Calculated density of states near the Fermi level, mean nearest-neighbour distance and formation energy for crystals of two elements

Table of density of states near the Fermi level, mean nearest-neighbour distance and formation energy, calculated with rev-vdW-DF2 in CP2K 2026.2, covering 20 crystals of two elements.

```
crystal,structure,DOS within 0.2 eV of the Fermi level (states/eV per atom),mean nearest-neighbour distance (Å),formation energy (eV/atom)
ZrN,rock salt,0.335,2.298,-1.962
TaN,P-62m,0.094,2.080,-1.491
TiS2,CdI2 type,0.157,2.423,-1.478
NbS2,CdI2 type,0.590,2.490,-1.176
ScI2,fluorite,1.948,3.179,-1.053
TiC,rock salt,0.147,2.162,-0.987
ScH2,fluorite,0.243,2.059,-0.728
NbC,rock salt,0.370,2.245,-0.634
LaPb3,Cu3Au type,0.592,3.539,-0.437
NbAl,Cmmm,0.465,2.825,-0.284
TaC,P-62m,0.642,2.158,-0.233
Ta3Ru,Fm-3m,0.609,2.785,-0.225
MoN,rock salt,0.858,2.169,-0.201
AlMo,Cmmm,0.571,2.698,-0.097
TaMo3,Cmmm,0.483,2.726,-0.075
Ta3Mo,Fm-3m,1.061,2.821,-0.072
Nb2W,I4/mmm,0.954,2.794,-0.018
BaSr4,R-3m,1.214,4.259,-0.002
Ta3Nb,Fm-3m,1.401,2.860,0.011
WSb2,I4/mcm,0.738,2.910,0.480
```

- ScI2 has the highest density of states near the Fermi level, at 1.948 states/eV per atom. TaN has the lowest, at 0.094 states/eV per atom.
- On the whole, crystals with a higher density of states near the Fermi level also have a larger mean nearest-neighbour distance, though not without exception.
- The trend fails for MoN and NbAl. Although the density of states near the Fermi level of MoN is higher (0.858 states/eV per atom, against 0.465 states/eV per atom), its mean nearest-neighbour distance is smaller, at 2.169 Å against 2.825 Å.